**Table of lattice parameter b, formation energy and lattice parameter a for crystals of space group P2/m that contain nitrogen**

Below are the lattice parameter b, formation energy and lattice parameter a of 16 crystals of space group P2/m that contain nitrogen, all calculated with LDA in CP2K.

\begin{tabular}{lrrr}
\hline
crystal & b (Å) & formation energy (eV/atom) & a (Å) \\
\hline
Sc8AlInN10 & 3.1335 & -2.052 & 5.43 \\
Y3Sc2AlN6 & 3.2331 & -2.014 & 5.62 \\
Y2ScAlN4 & 3.2145 & -1.913 & 5.57 \\
Y2ScInN4 & 3.3203 & -1.650 & 5.69 \\
Y2Sc2AlInN6 & 3.2540 & -1.637 & 5.61 \\
Sc2AlInN4 & 3.1354 & -1.503 & 5.30 \\
Y2AlGaN4 & 3.2099 & -1.416 & 5.39 \\
Y2AlInN4 & 3.3032 & -1.350 & 5.48 \\
ScAl2InN4 & 3.0351 & -1.316 & 5.20 \\
YScGa2N4 & 3.1742 & -1.233 & 5.29 \\
Sc2GaInN4 & 3.1688 & -1.232 & 5.33 \\
Sc2AlGa3N6 & 3.0274 & -1.178 & 5.19 \\
YScIn2N4 & 3.3126 & -1.127 & 5.55 \\
YScGaInN4 & 3.2553 & -1.125 & 5.44 \\
Sc2AlIn3N6 & 3.1668 & -0.981 & 5.49 \\
ScGa2InN4 & 3.1105 & -0.728 & 5.33 \\
\hline
\end{tabular}

There is a tendency for a larger lattice parameter b to come with a larger lattice parameter a. Compare YScGa2N4 with Sc8AlInN10. The lattice parameter b of YScGa2N4 is larger (3.1742 Å against 3.1335 Å), and still its lattice parameter a of 5.29 Å is smaller than that of Sc8AlInN10, which is 5.43 Å. In terms of lattice parameter b, the range runs from 3.0274 Å for Sc2AlGa3N6 up to 3.3203 Å for Y2ScInN4.